The surface energy, mean nearest-neighbour distance and work function in this table come from r2SCAN calculations in VASP and cover 8 films that contain iridium.

```json
[
  {"crystal": "IrSi(001)", "crystal structure": "P2_13", "film": "7.1 Å", "surface energy (J/m²)": 1.40, "mean nearest-neighbour distance (Å)": 2.418, "work function (eV)": 4.74},
  {"crystal": "Al2CuIr(110)", "crystal structure": "Cmme", "film": "8.6 Å", "surface energy (J/m²)": 1.77, "mean nearest-neighbour distance (Å)": 2.505, "work function (eV)": 4.79},
  {"crystal": "PtIrSi2(100)", "crystal structure": "Pmn2_1", "film": "5.3 Å", "surface energy (J/m²)": 2.01, "mean nearest-neighbour distance (Å)": 2.347, "work function (eV)": 4.92},
  {"crystal": "Al2RhIr(110)", "crystal structure": "P4/mmm", "film": "10.5 Å", "surface energy (J/m²)": 2.05, "mean nearest-neighbour distance (Å)": 2.537, "work function (eV)": 5.05},
  {"crystal": "IrSi2(111)", "crystal structure": "fluorite", "film": "6.6 Å", "surface energy (J/m²)": 1.06, "mean nearest-neighbour distance (Å)": 2.405, "work function (eV)": 5.13},
  {"crystal": "IrW(100)", "crystal structure": "Pmma", "film": "6.7 Å", "surface energy (J/m²)": 2.92, "mean nearest-neighbour distance (Å)": 2.664, "work function (eV)": 5.14},
  {"crystal": "IrMo(001)", "crystal structure": "Pmma", "film": "4.8 Å", "surface energy (J/m²)": 2.59, "mean nearest-neighbour distance (Å)": 2.651, "work function (eV)": 5.19},
  {"crystal": "IrRu(10-10)", "crystal structure": "P-3m1", "film": "4.7 Å", "surface energy (J/m²)": 2.76, "mean nearest-neighbour distance (Å)": 2.606, "work function (eV)": 5.21}
]
```

- On the whole, mean nearest-neighbour distance rises with surface energy in this table, with some exceptions.
- One exception is PtIrSi2(100): its surface energy is higher than that of IrSi(001) (2.01 J/m² against 1.40 J/m²), yet its mean nearest-neighbour distance is smaller (2.347 Å against 2.418 Å).
- For the crystals that contain silicon, 3 in all, the surface energy averages 1.49 J/m². For the remaining ones it averages 2.42 J/m².
- Surface energy ranges from 1.06 J/m² for IrSi2(111) up to 2.92 J/m² for IrW(100).